The table covers 12 films that contain zinc. For each one it lists the ionisation energy and minimum direct gap, as calculated in the unnamed plane-wave code with r2SCAN. The structures used here had already been relaxed with another method, PBE.

```
crystal             crystal structure                     film  ionisation energy (eV)  minimum direct gap (eV)
Mg2ZnO3(001)                     Immm                    4.5 Å                     4.1                     0.90
Ca2Zn3CdSb4(10-11)                  –  14 Å, Cd at the surface                     4.1                     0.80
CaZn2Sb2(10-11)                     –  14 Å, Zn at the surface                     4.1                     0.77
MgZnCdO3(11-20)                  P3m1                    9.4 Å                     5.3                     1.24
MgZn4O5(10-10)                      –  14 Å, Mg at the surface                     5.3                     1.51
MgZn3Cd2O6(100)                    C2                    5.1 Å                     5.7                     1.65
ZnCdTeSe(11-20)                   R3m                   15.3 Å                     5.7                     1.56
Zn4Te2SeS(010)                     Cm                   10.4 Å                     5.7                     2.23
Mg2ZnCdO4(010)                     Cm                    6.7 Å                     5.9                     2.19
ZnCd3Se2S2(010)                    Cm                   10.4 Å                     6.1                     1.87
ZnS(10-10)                     P6_3mc                   10.0 Å                     6.1                     2.37
ZnSnO3(001)                      C2/m                    7.6 Å                     8.0                     2.13
```

- On the whole, ionisation energy and minimum direct gap move in the same direction here. Crystals with a higher ionisation energy mostly show a larger minimum direct gap.
- ZnCd3Se2S2(010) and Zn4Te2SeS(010) run against this: ZnCd3Se2S2(010) has the higher ionisation energy (6.1 eV against 5.7 eV), yet its minimum direct gap is smaller (1.87 eV against 2.23 eV).
- If we sort the table by minimum direct gap, ZnS(10-10) comes out on top with 2.37 eV and CaZn2Sb2(10-11) at the bottom with 0.77 eV.